Calculations with PBEsol in VASP 6.6.1 provide the density of states near the Fermi level, formation energy and refractive index at 589 nm of the 8 crystals that contain gallium gathered in the table below. Of the quantities in the table, only the mean atomic mass is not a calculated result, being given by the formula of each crystal.

| crystal | mean atomic mass (u) | DOS within 0.2 eV of the Fermi level (states/eV per atom) | formation energy (eV/atom) | refractive index at 589 nm |
|---|---|---|---|---|
| GaInCuO4 (R3m) | 44.6 | 0.32 | −1.4119 | 1.846 |
| Li2GaRh (F-43m) | 46.6 | 0.33 | −0.4596 | 1.755 |
| CeGaO3 (cubic perovskite) | 51.6 | 1.79 | −2.5798 | 2.426 |
| PrGaO3 (cubic perovskite) | 51.7 | 1.80 | −2.6221 | 2.593 |
| NdGaO3 (cubic perovskite) | 52.4 | 1.61 | −2.6067 | 2.352 |
| Mn4Ga5Ni (P4/mmm) | 62.7 | 0.48 | −0.2064 | 2.935 |
| GaBSbAs (Pmm2) | 69.3 | 0.06 | 0.1829 | 4.486 |
| Ga2Mo3 (P4/mbm) | 85.5 | 0.75 | 0.0354 | 3.956 |

A tendency can be seen between the two properties, in that a higher refractive index at 589 nm usually comes with a higher mean atomic mass. The tendency does not hold everywhere. Compared with Li2GaRh, GaInCuO4 has the higher refractive index at 589 nm (1.846 against 1.755) but a mean atomic mass that is lower, 44.6 u against 46.6 u. Grouping the crystals shows a mean refractive index at 589 nm of 2.304 for the 4 that contain oxygen, set against 3.283 for all the others.